Calculated ionisation energy and band gap of films with (11-20) faces

For 8 films with (11-20) faces, the ionisation energy and band gap were obtained from BLYP calculations carried out with SIESTA, and the results are collected in the following table. The crystal structures used in these calculations had previously been relaxed with PBE.

| crystal | crystal structure | film | ionisation energy (eV) | band gap (eV) |
|---|---|---|---|---|
| MgAlGaO4(11-20) | R3m | 4.8 Å | 6.2 | 2.720 |
| YAlO3(11-20) | R-3c | 8.0 Å | 6.1 | 4.018 |
| Na3I2Cl(11-20) | P-3m1 | 4.4 Å | 5.5 | 3.897 |
| Cd2HgSeS2(11-20) | P3m1 | 6.4 Å | 5.3 | 1.509 |
| ZnGeN2(11-20) | R3m | 8.1 Å | 5.2 | 0.432 |
| Pb4TeSeS2(11-20) | R3m | 11.0 Å | 4.3 | 0.848 |
| CaZrPN(11-20) | R3m | 5.3 Å | 3.3 | 1.161 |
| Y2Ni2BiSb(11-20) | R3m | 9.1 Å | 3.0 | 0.161 |

A higher ionisation energy is usually accompanied by a larger band gap in this table. Not every crystal fits. ZnGeN2(11-20) has a higher ionisation energy than CaZrPN(11-20) (5.2 eV against 3.3 eV), but a smaller band gap (0.432 eV against 1.161 eV). Among the crystals in the table, MgAlGaO4(11-20) has the highest ionisation energy, at 6.2 eV, while Y2Ni2BiSb(11-20) has the lowest, at 3.0 eV.